Calculations with PBE in VASP 6.6.1 supply the volume per atom and density of 13 crystals of space group P-4m2, and the table collects the results. The mean atomic mass given in the table is not a result of the calculations but follows directly from the chemical formula.

| crystal | volume per atom (Å³) | mean atomic mass (u) | density (g/cm³) |
|---|---|---|---|
| HfSnO4 | 11.6 | 60.2 | 8.60 |
| Cd4Se | 28.3 | 105.7 | 6.20 |
| Y3NbO2 | 19.4 | 65.3 | 5.58 |
| GaBAs2 | 18.5 | 57.6 | 5.17 |
| MgCd3Te4 | 35.9 | 109.0 | 5.04 |
| HfTi2S4 | 18.9 | 57.5 | 5.04 |
| NaTlTe2 | 41.3 | 120.6 | 4.85 |
| AlB3As4 | 16.8 | 44.9 | 4.44 |
| AlGa5P6 | 20.9 | 46.8 | 3.72 |
| Si2B3 | 9.1 | 17.7 | 3.24 |
| Be2H3Br | 9.3 | 16.8 | 3.01 |
| B3N | 6.7 | 11.6 | 2.86 |
| Mg2O | 16.4 | 21.5 | 2.19 |

The density ranges from 2.19 g/cm³ for Mg2O up to 8.60 g/cm³ for HfSnO4, so these two crystals mark the lowest and the highest density in the table. The table suggests that the mean atomic mass follows the density in the same direction, so that a higher density generally goes along with a higher mean atomic mass. A counterexample is provided by HfSnO4, whose density of 8.60 g/cm³ is higher than the 4.85 g/cm³ of NaTlTe2, while its mean atomic mass (60.2 u) is nevertheless lower than the 120.6 u of NaTlTe2. NaTlTe2 is the less dense of the two even though its atoms are heavier. The reason is that they take up more room, with a volume per atom of 41.3 Å³ against 11.6 Å³ for HfSnO4. Since density is the mean atomic mass divided by the volume per atom, the extra volume more than cancels the extra mass.